**Gap between filled and empty levels, maximum atomic spin moment and distance to the site's neighbours for point defects in crystals that contain chlorine**

I calculated the gap between filled and empty levels, maximum atomic spin moment and distance to the site's neighbours of 9 point defects in crystals that contain chlorine with PBE, using SIESTA, and put the results in the table below.

```
crystal,crystal structure,defect,gap between filled and empty levels (eV),max. spin moment of an atom (μB),mean distance to neighbours (Å)
MnNiCl4,–,"16.7% In, sheet",0.00,4.61,2.566
SrCl2,fluorite,12.5% Se,0.00,0.73,3.116
NaLiCl2O8,Amm2,"Se-doped, cell of 24 atoms",0.00,0.20,1.710
Li3ClO,Pm-3m,"Se-doped, cell of 40 atoms",0.00,0.34,2.754
Na3ClO,Pm-3m,12.5% P,0.00,0.63,2.545
CdHClO,P6_3mc,"P-doped, cell of 32 atoms",0.00,0.52,1.431
K6BrCl5,C2/m,20% S,0.00,0.88,3.258
TiCdCl6,–,"Nb-doped, sheet, cell of 32 atoms",0.05,0.55,2.416
K5Br2Cl3,C2/m,11.1% S,0.38,0.91,3.264
```

As a rough trend, the entries with a larger maximum atomic spin moment also have a larger distance to the site's neighbours. One case that doesn't fit is MnNiCl4 with 16.7% In compared with SrCl2 with 12.5% Se. The maximum atomic spin moment of MnNiCl4 with 16.7% In is 4.61 μB and that of SrCl2 with 12.5% Se is 0.73 μB, but the distance to the site's neighbours of MnNiCl4 with 16.7% In (2.566 Å) is smaller than the 3.116 Å of SrCl2 with 12.5% Se. Likewise, Na3ClO with 12.5% P has a larger maximum atomic spin moment than Se-doped Li3ClO (0.63 μB compared with 0.34 μB), and still its distance to the site's neighbours is smaller, at 2.545 Å compared with 2.754 Å. The maximum atomic spin moment ranges from 0.20 μB for Se-doped NaLiCl2O8 up to 4.61 μB for MnNiCl4 with 16.7% In.